These are my PBE+D3(BJ) results from ABINIT 10.8.3 for 10 crystals that contain fluorine, listing the formation energy and minimum direct gap of each.

```
crystal    structure  formation energy (eV/atom)  minimum direct gap (eV)
RbF        CsCl type                     -2.6587                      6.1
Cs2PbF6        Fm-3m                     -2.4412                      3.7
Cs2GeF6        Fm-3m                     -2.8007                      6.1
GaH4NF4       I4/mcm                     -1.6494                      5.3
RbF      zinc blende                     -2.6234                      5.0
Cs2SiF6        Fm-3m                     -3.2053                      7.0
RbF        rock salt                     -2.7341                      5.7
MgF2          rutile                     -3.5553                      6.9
InH4NF4       I4/mcm                     -1.5694                      4.1
HgIF           P-4m2                     -0.9319                      0.6
```

Of all the entries, HgIF comes out with the highest formation energy (-0.9319 eV/atom), while the lowest formation energy belongs to MgF2 (-3.5553 eV/atom). As a rough trend, the entries with a larger minimum direct gap have a lower formation energy. I'd point to RbF (CsCl type) and RbF (rock salt) as one exception. The minimum direct gap is 6.1 eV for RbF (CsCl type) and 5.7 eV for RbF (rock salt), while the formation energy is -2.6587 eV/atom for RbF (CsCl type) and -2.7341 eV/atom for RbF (rock salt), so the formation energy of RbF (CsCl type) is higher despite its larger minimum direct gap.